Here are 10 crystals of three elements with their density, minimum optical phonon frequency and minimum direct gap. The values were calculated with HISS+SOC, using the unnamed plane-wave code.

\begin{tabular}{lrrrr}
\hline
crystal & structure & density (g/cm³) & min. optical phonon at Γ (cm⁻¹) & minimum direct gap (eV) \\
\hline
MgP2O6 & C2/m & 3.0 & -306 & 8.766 \\
MgSb2O6 & C2/m & 5.6 & -72 & 4.616 \\
SrW2O6 & C2/m & 7.4 & 114 & 3.127 \\
BaW2O6 & C2/m & 7.4 & 85 & 3.083 \\
GaCuS2 & I-42d & 4.4 & 85 & 2.876 \\
CuBSe2 & I-42d & 5.7 & 80 & 2.710 \\
MgBi2O6 & C2/m & 7.5 & -143 & 2.676 \\
MgGeP2 & I-42d & 3.0 & 123 & 2.351 \\
BaW2S6 & C2/m & 5.2 & 32 & 1.895 \\
BaW2Se6 & C2/m & 6.4 & 17 & 1.249 \\
\hline
\end{tabular}

Look at BaW2O6 7.4 g/cm³, BaW2S6 5.2 g/cm³, BaW2Se6 6.4 g/cm³, where just one element goes down the periodic table within its group. The density does not move in one direction along the series. I could not find any clear connection between the density and the minimum direct gap in these crystals. A negative number in the frequency column should be read as an imaginary frequency. Where one appears, the structure cannot be stable in this form.